The following table gives calculated values for the formation energy and minimum direct gap of 10 crystals of space group C2/m. The calculations were carried out in GPAW with PBE. Unlike the other columns, the mean atomic mass does not come from the calculations but from the formula of each crystal.

| crystal | mean atomic mass (u) | formation energy (eV/atom) | minimum direct gap (eV) |
|---|---|---|---|
| Lu2O3 | 79.59 | −3.449 | 3.9 |
| Mg3ZnF8 | 24.19 | −3.208 | 5.7 |
| Mg3CdF8 | 28.11 | −3.161 | 5.2 |
| Mg3HgF8 | 35.46 | −2.966 | 3.5 |
| Mn4HgO8 | 42.18 | −1.455 | 0.3 |
| Zn2CdSnO4 | 53.23 | −1.026 | 1.1 |
| KCu7O4 | 45.66 | −0.483 | 0.8 |
| Pb6Te5O | 158.10 | −0.421 | 0.6 |
| Pb8Te7Se | 164.36 | −0.418 | 0.7 |
| SiGe4 | 63.72 | 0.015 | 0.3 |

In most cases, a crystal whose formation energy is higher has a minimum direct gap that is smaller. The trend does not hold for Pb8Te7Se and Mn4HgO8. Although the formation energy of Pb8Te7Se is higher (−0.418 eV/atom compared with −1.455 eV/atom), its minimum direct gap of 0.7 eV is larger than the 0.3 eV of Mn4HgO8. Of the crystals in the table, 3 contain fluorine. Their mean minimum direct gap is 4.8 eV, whereas the remaining crystals have a mean of 1.1 eV. The series Mg3ZnF8 5.7 eV, Mg3CdF8 5.2 eV, Mg3HgF8 3.5 eV is instructive. Only one element changes, moving down a group of the periodic table, and the minimum direct gap falls at every step.